### Density, formation energy and volume per atom of crystals of space group P-3m1 that contain antimony: calculated values

The table below lists the density, formation energy and volume per atom of 14 crystals of space group P-3m1 that contain antimony, as they were calculated with PET-MAD-S 1.6 in UPET 0.3.1.

```
crystal      density (g/cm³)  formation energy (eV/atom)  volume per atom (Å³)
Ag2AuSb                11.09                      0.1598                19.999
AlIn2SbP2               5.69                     -0.1399                21.404
Ag3Bi2SbSe6             7.53                     -0.2849                24.566
SrCu2Sb2                6.14                     -0.3507                24.804
AlIn2Sb3                6.49                     -0.0190                26.528
SrZn2Sb2                5.64                     -0.6221                27.175
Mg2Sb3                  4.88                     -0.1653                28.146
CaCd2Sb2                5.84                     -0.5892                28.916
SrMg2Sb2                4.16                     -0.9491                30.290
BaMg2Sb2                4.39                     -0.9817                32.502
Ba2Ag2BiSb              6.99                     -0.8760                32.523
BaCd2Sb2                6.15                     -0.7052                32.705
CaPb2Sb2                6.82                     -0.3806                33.994
BaSn2Sb2                5.78                     -0.4300                35.504
```

As a tendency, the formation energy decreased across the table as the volume per atom increased. This did not hold for BaSn2Sb2 and SrMg2Sb2. The volume per atom of BaSn2Sb2 was larger (35.504 Å³ against 30.290 Å³), while its formation energy was higher (-0.4300 eV/atom against -0.9491 eV/atom).

Similarly, CaPb2Sb2 showed a larger volume per atom than SrZn2Sb2 (33.994 Å³ and 27.175 Å³, respectively) and nevertheless a formation energy that was higher (-0.3806 eV/atom and -0.6221 eV/atom). The volume per atom ranged from 19.999 Å³ for Ag2AuSb to 35.504 Å³ for BaSn2Sb2.